### Results for crystals of three elements: c-axis phonon-limited resistivity at 300 K and longitudinal speed of sound

The following 10 crystals of three elements are shown with c-axis phonon-limited resistivity at 300 K and longitudinal speed of sound. The calculations used PBEsol and were run in the unnamed plane-wave code.

| crystal | c-axis phonon-limited resistivity at 300 K (μΩ cm) | longitudinal speed of sound (km/s) |
|---|---|---|
| ZrMoN2 (P312) | 69.8 | 8.02 |
| Ti2CO (R-3m) | 30.1 | 9.13 |
| TaVC2 (R3m) | 40.3 | 6.08 |
| NbSiC2 (P6_3mc) | 31.8 | 7.90 |
| WMoC (I-4m2) | 25.2 | 6.57 |
| LaSi2Ge2 (P-3m1) | 41.2 | 4.70 |
| VMo2N3 (R32) | 10.1 | 9.00 |
| Mo2SiC (P-6m2) | 15.1 | 7.90 |
| HfCu2Si2 (I4/mmm) | 31.5 | 5.41 |
| AlCu6Rh (P-6m2) | 4.8 | 5.34 |

In this table, the longitudinal speed of sound does not clearly track the c-axis phonon-limited resistivity at 300 K. The longitudinal speed of sound of HfCu2Si2 (5.41 km/s) is close to that of AlCu6Rh (5.34 km/s). The c-axis phonon-limited resistivity at 300 K, though, is 31.5 μΩ cm for HfCu2Si2 and 4.8 μΩ cm for AlCu6Rh.